The table below lists the minimum direct gaps of 16 crystals of two elements, calculated with PBEsol0 in PySCF 2.15.1. With PBEsol, the crystal structures had been relaxed prior to the calculations reported here. The column of mean atomic mass derives from the chemical formula rather than from the calculations.

```
crystal             minimum direct gap (eV)  mean atomic mass (u)
SnO2 (I4_1/amd)                       4.016                  50.2
SnC (P6_3mc)                          3.496                  65.4
AlN (rock salt)                       7.859                  20.5
InSb (zinc blende)                    0.730                 118.3
CaTe (rock salt)                      4.209                  83.8
ZnTe (wurtzite)                       2.593                  96.5
SiC (zinc blende)                     6.459                  20.0
LiF (rock salt)                      12.103                  13.0
OsSi (P2_13)                          1.910                 109.2
AlN (P6_3/mmc)                        5.585                  20.5
SiC (wurtzite)                        5.763                  20.0
CdTe (zinc blende)                    2.004                 120.0
LiBr (wurtzite)                       6.567                  43.4
LiH (rock salt)                       3.899                   4.0
Li3Bi (Fm-3m)                         2.264                  57.4
LiBr (rock salt)                      6.851                  43.4
```

On the whole, the mean atomic mass runs against the minimum direct gap, with a larger minimum direct gap usually accompanied by a lower mean atomic mass. For LiBr (rock salt) and LiH, the tendency is reversed. Although LiBr (rock salt) has the larger minimum direct gap (6.851 eV against 3.899 eV), its mean atomic mass of 43.4 u is higher than that of LiH, 4.0 u.